## Crystals that contain oxygen: formation energy, density and mean nearest-neighbour distance

The table lists the formation energy, density and mean nearest-neighbour distance of 16 crystals that contain oxygen. All values were calculated with SevenNet-l3i5 in SevenNet 0.13.0.

\begin{tabular}{lrrrr}
\hline
crystal & structure & formation energy (eV/atom) & density (g/cm³) & mean nearest-neighbour distance (Å) \\
\hline
SiO2 & P3\_121 & -2.79 & 2.5 & 1.6253 \\
SrCaTiNbO6 & Pmmm & -2.91 & 4.7 & 2.1527 \\
TiNbO4 & Pmn2\_1 & -2.71 & 4.9 & 2.0046 \\
Si3SnO8 & P2 & -2.22 & 5.1 & 1.7975 \\
Ba3Sc2O6 & I4/mmm & -3.04 & 5.2 & 2.2364 \\
Zr3GeO8 & P2/m & -2.83 & 5.3 & 2.0332 \\
ZrTi2SnO8 & I-4 & -2.68 & 5.4 & 1.9107 \\
ZnCuO2 & Pmc2\_1 & -0.86 & 5.5 & 1.9768 \\
SnSiO4 & P2\_1/c & -2.02 & 5.8 & 1.8305 \\
TaNbO5 & Amm2 & -2.68 & 5.9 & 1.9531 \\
CaCu3Ru4O12 & Im-3 & -1.05 & 6.5 & 1.9828 \\
Cd2SiO4 & Pbam & -1.63 & 6.7 & 1.9653 \\
TaAsO4 & Cmmm & -1.93 & 7.1 & 2.0194 \\
LaGa2BiO6 & I-42m & -2.04 & 8.1 & 2.0867 \\
HfTi2Pb3O9 & P4/mmm & -2.36 & 8.7 & 2.1528 \\
LiRePb2O6 & Fm-3m & -1.46 & 9.0 & 2.1124 \\
\hline
\end{tabular}

Of all crystals listed, LiRePb2O6 has the highest density (9.0 g/cm³). SiO2 has the lowest density (2.5 g/cm³). Sorting by density roughly sorts the crystals by formation energy as well. Where the density is higher, the formation energy is usually higher.

The trend does not hold for HfTi2Pb3O9 and ZnCuO2. HfTi2Pb3O9 has a higher density than ZnCuO2 (8.7 g/cm³ and 5.5 g/cm³). Its formation energy of −2.36 eV/atom is still lower than the −0.86 eV/atom of ZnCuO2. ZrTi2SnO8 and ZnCuO2 have nearly the same density, at 5.4 g/cm³ and 5.5 g/cm³. Their formation energies differ clearly, at −2.68 eV/atom and −0.86 eV/atom.